# Mean nearest-neighbour distance and surface energy of films with (0001) faces

For 9 films with (0001) faces, the mean nearest-neighbour distance and surface energy were obtained from MACE-MPA-0+D3(BJ) calculations in MACE 0.3.16 and are collected in the following table.

| crystal | crystal structure | film | mean nearest-neighbour distance (Å) | surface energy (J/m²) |
|---|---|---|---|---|
| Mg2Pt3O8(0001) | R-3m | 9.7 Å | 2.0273 | 0.98 |
| YbMg2Sb2(0001) | P-3m1 | 22.2 Å | 2.8773 | 0.82 |
| In2O3(0001) | R-3c | 14.8 Å | 2.1091 | 1.47 |
| GaInO3(0001) | R-3 | 9.4 Å | 1.9955 | 1.51 |
| Na3Sb(0001) | P6_3/mmc | 14.2 Å | 3.0663 | 0.41 |
| ScInO3(0001) | R-3 | 9.6 Å | 2.0774 | 1.66 |
| GeO2(0001) | P3_221 | 5.7 Å | 1.7104 | 1.73 |
| La2O3(0001) | P-3m1 | 18.1 Å | 2.4228 | 0.98 |
| Al2O3(0001) | R-3c | 6.5 Å | 1.7829 | 1.93 |

The largest mean nearest-neighbour distance in the table is found for Na3Sb(0001) (3.0663 Å), and the smallest for GeO2(0001) (1.7104 Å). On the whole, crystals with a larger mean nearest-neighbour distance are found to have a lower surface energy. An exception is found for In2O3(0001) and Mg2Pt3O8(0001). The mean nearest-neighbour distance of In2O3(0001) is larger (2.1091 Å against 2.0273 Å), yet its surface energy is higher (1.47 J/m² against 0.98 J/m²).